The minimum direct gaps of 12 crystals of three elements appear in the table that follows. They come from calculations with B3LYP, carried out in VASP. All geometries were taken from earlier relaxations with LDA. We should add that the mean atomic mass comes from the formula of each crystal rather than from the calculations.

| crystal | structure | minimum direct gap (eV) | mean atomic mass (u) |
|---|---|---|---|
| TiSiO4 | Cmmm | 3.0 | 23 |
| ZrSi7C8 | P3m1 | 2.3 | 24 |
| CaTiO3 | cubic perovskite | 4.2 | 27 |
| ZnSiN2 | R3m | 2.6 | 30 |
| ZrSiO4 | Cmmm | 3.5 | 31 |
| Si7PbC8 | P3m1 | 2.2 | 31 |
| NaNbO3 | R3c | 4.5 | 33 |
| SnSiO4 | Cmmm | 4.6 | 35 |
| SrTiO3 | cubic perovskite | 4.0 | 37 |
| SnSiO3 | Amm2 | 4.2 | 39 |
| TiSnO3 | cubic perovskite | 2.4 | 43 |
| ScInS3 | P6_3/mmc | 2.5 | 51 |

In this table there is no clear relation between the minimum direct gap and the mean atomic mass. No crystal in the table exceeds the minimum direct gap of SnSiO4, which is 4.6 eV, and none falls below that of Si7PbC8, which is 2.2 eV.